Calculated band gap and bulk modulus of crystals of space group I-42m

Calculations with LDA in SIESTA supply the band gap and bulk modulus of the 9 crystals of space group I-42m gathered in the following table.

```
crystal     band gap (eV)  bulk modulus (GPa)
CsRb2TaO8            3.26                44.8
AlCd2AgS4            1.45                74.2
Cd4TeSeS2            0.69                60.2
Si7Ge                0.38                89.6
Si7Sn                0.35                84.7
CaAg2GeO4            0.35               108.3
Ag2HgSiTe4           0.00                61.4
CdAg2GeTe4           0.00                51.9
Si7Pb                0.00                81.2
```

Within this set, knowing the bulk modulus gives no clear indication of the band gap. In the series Si7Ge 0.38 eV, Si7Sn 0.35 eV, Si7Pb 0.00 eV, the band gap decreases steadily from one member to the next. Splitting the table, the 4 crystals that contain silicon average 0.18 eV in band gap, and the rest 1.15 eV.